# Overview of the calculated minimum direct gaps of crystals that contain zinc

The table reports minimum direct gaps for 7 crystals that contain zinc. These values were not measured but calculated, with r2SCAN+D3(BJ) in the unnamed plane-wave code. Prior to these calculations, the structures were relaxed with PBEsol. The column of mean atomic masses is given by the formula of each crystal rather than by the calculations.

\begin{tabular}{lrr}
\hline
crystal & minimum direct gap (eV) & mean atomic mass (u) \\
\hline
MgZn4S5 (R3m) & 2.9 & 44.61 \\
MgZnSn2O6 (R3) & 2.8 & 42.31 \\
MgZn4Te5 (R3m) & 1.9 & 92.38 \\
ZnTe (zinc blende) & 1.9 & 96.49 \\
MgZn4O5 (R3m) & 1.5 & 36.58 \\
Zn7HgTe2Se6 (Amm2) & 1.2 & 86.70 \\
MgZnBi4O12 (Pm) & 0.3 & 62.09 \\
\hline
\end{tabular}

The largest minimum direct gap in the table is found for MgZn4S5 (2.9 eV), and the smallest minimum direct gap for MgZnBi4O12 (0.3 eV). For the crystals considered here, mean atomic mass and minimum direct gap vary largely independently of each other. Whether all of these crystals can be made is not shown by calculations of this kind, and several exist only on paper.